The work function and maximum atomic spin moment of single layers as calculated

This table holds calculated work function and maximum atomic spin moment for 8 single layers. I ran the calculations in GPAW 26.7.0 at the PBEsol level.

| crystal | work function (eV) | max. spin moment of an atom (μB) |
|---|---|---|
| MnFeP2Te6 | 4.45 | 3.773 |
| MnH2O2 | 1.71 | 4.378 |
| CrWPb2Te6 | 4.84 | 2.448 |
| CrFeO4 | 6.99 | 1.889 |
| MnBrO | 5.49 | 3.642 |
| CrWSn2Te6 | 4.55 | 2.748 |
| GaNiS2Br2 | 5.49 | 0.053 |
| FeCuO4 | 7.84 | 2.096 |

The maximum atomic spin moment ranges from 0.053 μB for GaNiS2Br2 to 4.378 μB for MnH2O2. As a rule, the work function falls as the maximum atomic spin moment rises in this table, though not in every case. The tendency does not hold for FeCuO4 and GaNiS2Br2. The maximum atomic spin moment of FeCuO4 is larger (2.096 μB against 0.053 μB), but its work function (7.84 eV) is larger than that of GaNiS2Br2 (5.49 eV). A mean maximum atomic spin moment of 3.931 μB is found for the 3 crystals that contain manganese, against 1.847 μB for the remaining ones.